## Computed values of change in volume per atom and distance to the site's neighbours for point defects in crystals that contain gallium

The table below lists the change in volume per atom and distance to the site's neighbours of 13 point defects in crystals that contain gallium, as calculated with PET-OMat-S in UPET.

<table>
<tr><th>crystal</th><th>crystal structure</th><th>defect</th><th>change in volume (%)</th><th>mean distance to neighbours (Å)</th></tr>
<tr><td>GaInCu2Se4</td><td>I-4</td><td>Cd-doped, cell of 32 atoms</td><td>2.77</td><td>2.66</td></tr>
<tr><td>GaInAs2</td><td>R3m</td><td>25% Sn, +0.8% biaxial strain in the (0001) plane</td><td>0.68</td><td>2.68</td></tr>
<tr><td>Ga2Te5</td><td>I4/m</td><td>Hg-doped, cell of 56 atoms</td><td>0.08</td><td>2.88</td></tr>
<tr><td>AlGa2InAs4</td><td>Pm</td><td>Pb-doped, cell of 32 atoms</td><td>2.56</td><td>2.76</td></tr>
<tr><td>AlGa3As3P</td><td>Amm2</td><td>16.7% Cd</td><td>2.58</td><td>2.57</td></tr>
<tr><td>Al5Ga3N8</td><td>Pm</td><td>Sc-doped, cell of 32 atoms</td><td>2.03</td><td>2.08</td></tr>
<tr><td>MgGa2SiN4</td><td>I-42m</td><td>Cd-doped, cell of 40 atoms</td><td>2.13</td><td>2.21</td></tr>
<tr><td>AlGa2PN2</td><td>Cm</td><td>Zn-doped, cell of 24 atoms</td><td>−0.65</td><td>2.18</td></tr>
<tr><td>AlGaSbP</td><td>R3m</td><td>14.3% Ge</td><td>−2.08</td><td>2.45</td></tr>
<tr><td>Sc3AlGa2N6</td><td>Cm</td><td>O-doped, cell of 36 atoms</td><td>1.72</td><td>2.11</td></tr>
<tr><td>GaB4P5</td><td>Cm</td><td>Be-doped, cell of 30 atoms</td><td>1.61</td><td>2.09</td></tr>
<tr><td>SrAl2Ga2</td><td>C2/m</td><td>16.7% La</td><td>−0.79</td><td>3.46</td></tr>
<tr><td>GaIn2As3</td><td>I-4m2</td><td>25% Cd</td><td>−0.69</td><td>2.66</td></tr>
</table>

- The distance to the site's neighbours ranges from 2.08 Å for Sc-doped Al5Ga3N8 to 3.46 Å for SrAl2Ga2 with 16.7% La.
- For the crystals listed here, the distance to the site's neighbours cannot be predicted from the change in volume per atom in any clear way.
- The table may be divided into the 4 crystals that contain nitrogen and the others. The mean distance to the site's neighbours is 2.15 Å in the first group and 2.69 Å in the second.